Tabulated volume per atom, density of states near the Fermi level, bulk modulus and density of crystals that contain germanium

Calculations with PBEsol, carried out in GPAW 26.7.0, provide the volume per atom, density of states near the Fermi level, bulk modulus and density of the 9 crystals that contain germanium listed below.

```json
[
  {"crystal": "Ni3Ge", "structure": "Cu3Au type", "volume per atom (Å³)": 11.0, "DOS within 0.2 eV of the Fermi level (states/eV per atom)": 0.6, "bulk modulus (GPa)": 221, "density (g/cm³)": 9.402},
  {"crystal": "TiMoGe2", "structure": "P4mm", "volume per atom (Å³)": 15.2, "DOS within 0.2 eV of the Fermi level (states/eV per atom)": 0.5, "bulk modulus (GPa)": 168, "density (g/cm³)": 7.891},
  {"crystal": "TiTaGe2", "structure": "Pmm2", "volume per atom (Å³)": 16.1, "DOS within 0.2 eV of the Fermi level (states/eV per atom)": 0.4, "bulk modulus (GPa)": 159, "density (g/cm³)": 9.659},
  {"crystal": "LaGe3", "structure": "Cu3Au type", "volume per atom (Å³)": 21.0, "DOS within 0.2 eV of the Fermi level (states/eV per atom)": 0.6, "bulk modulus (GPa)": 78, "density (g/cm³)": 7.062},
  {"crystal": "TaSi3Ge4", "structure": "P-43m", "volume per atom (Å³)": 22.6, "DOS within 0.2 eV of the Fermi level (states/eV per atom)": 0.5, "bulk modulus (GPa)": 78, "density (g/cm³)": 5.101},
  {"crystal": "GeSb", "structure": "rock salt", "volume per atom (Å³)": 23.4, "DOS within 0.2 eV of the Fermi level (states/eV per atom)": 0.5, "bulk modulus (GPa)": 71, "density (g/cm³)": 6.884},
  {"crystal": "SiGeSn2", "structure": "R3m", "volume per atom (Å³)": 27.7, "DOS within 0.2 eV of the Fermi level (states/eV per atom)": 0.2, "bulk modulus (GPa)": 58, "density (g/cm³)": 5.073},
  {"crystal": "SiGe2Pb", "structure": "P-4m2", "volume per atom (Å³)": 25.9, "DOS within 0.2 eV of the Fermi level (states/eV per atom)": 0.1, "bulk modulus (GPa)": 57, "density (g/cm³)": 6.107},
  {"crystal": "GeSn", "structure": "P-3m1", "volume per atom (Å³)": 28.6, "DOS within 0.2 eV of the Fermi level (states/eV per atom)": 0.2, "bulk modulus (GPa)": 50, "density (g/cm³)": 5.557}
]
```

In general, crystals with a higher density have a smaller volume per atom, although the relation is not strict. This does not hold for SiGe2Pb and TaSi3Ge4. The density is 6.107 g/cm³ for SiGe2Pb and 5.101 g/cm³ for TaSi3Ge4, whereas the volume per atom is 25.9 Å³ for SiGe2Pb and 22.6 Å³ for TaSi3Ge4, so that the volume per atom of SiGe2Pb is larger. Although SiGe2Pb has the larger volume per atom, its density is higher than that of TaSi3Ge4. This follows from its heavier atoms: the mean atomic mass is 95.1 u for SiGe2Pb and 69.5 u for TaSi3Ge4. The density ranges from 5.073 g/cm³ for SiGeSn2 to 9.659 g/cm³ for TiTaGe2. The 3 crystals that contain silicon have a mean density of 5.427 g/cm³, compared with 7.742 g/cm³ for the remaining crystals.